For 6 crystals of space group P3m1, the transverse speed of sound, elastic constant C11, density and mean nearest-neighbour distance were computed at the PET-MAD-S 1.6 level with UPET 0.3.1. The table gives the results.

```json
[
  {"crystal": "WSi3C4", "transverse speed of sound (km/s)": 4.738, "C11 (GPa)": 429.08, "density (g/cm³)": 6.033, "mean nearest-neighbour distance (Å)": 1.8938},
  {"crystal": "CdSiBi2", "transverse speed of sound (km/s)": 1.079, "C11 (GPa)": 47.71, "density (g/cm³)": 6.703, "mean nearest-neighbour distance (Å)": 2.7346},
  {"crystal": "HgSnPN", "transverse speed of sound (km/s)": 1.888, "C11 (GPa)": 114.85, "density (g/cm³)": 7.179, "mean nearest-neighbour distance (Å)": 2.2268},
  {"crystal": "Hf3TiAl2C2", "transverse speed of sound (km/s)": 3.607, "C11 (GPa)": 294.08, "density (g/cm³)": 8.710, "mean nearest-neighbour distance (Å)": 2.3943},
  {"crystal": "HfTiAsC", "transverse speed of sound (km/s)": 3.039, "C11 (GPa)": 245.03, "density (g/cm³)": 8.930, "mean nearest-neighbour distance (Å)": 2.3313},
  {"crystal": "HfTa2SiC4", "transverse speed of sound (km/s)": 3.034, "C11 (GPa)": 316.48, "density (g/cm³)": 9.428, "mean nearest-neighbour distance (Å)": 2.0070}
]
```

In most pairs of crystals, the one with the higher elastic constant C11 also has the higher transverse speed of sound. HfTa2SiC4 and Hf3TiAl2C2 go against this tendency. HfTa2SiC4 has the higher elastic constant C11 (316.48 GPa against 294.08 GPa), yet its transverse speed of sound, 3.034 km/s, is lower than that of Hf3TiAl2C2, 3.607 km/s. No crystal in the table exceeds the elastic constant C11 of WSi3C4, and none falls below that of CdSiBi2.